This table covers 7 films with (010) faces. For each crystal it gives surface energy and mean nearest-neighbour distance. The values come from PET-OMat-S+D3(BJ) calculations run in UPET 0.3.1.

| crystal | crystal structure | film | surface energy (J/m²) | mean nearest-neighbour distance (Å) |
|---|---|---|---|---|
| LaAsTe(010) | Pnma | 6.2 Å | 1.2 | 2.914 |
| SnSiO4(010) | P2_1/c | 6.8 Å | 1.3 | 1.790 |
| MgZn3O4(010) | Amm2 | 11.9 Å | 2.8 | 1.929 |
| Y2AlGaN4(010) | Cm | 8.7 Å | 1.0 | 1.969 |
| Nb2AsP(010) | Pc | 4.8 Å | 2.3 | 2.536 |
| GaInN2(010) | Pmc2_1 | 5.8 Å | 1.6 | 1.967 |
| NbVO5(010) | Cm | 7.4 Å | 0.6 | 1.761 |

In this table, the surface energy and the mean nearest-neighbour distance show no clear relation.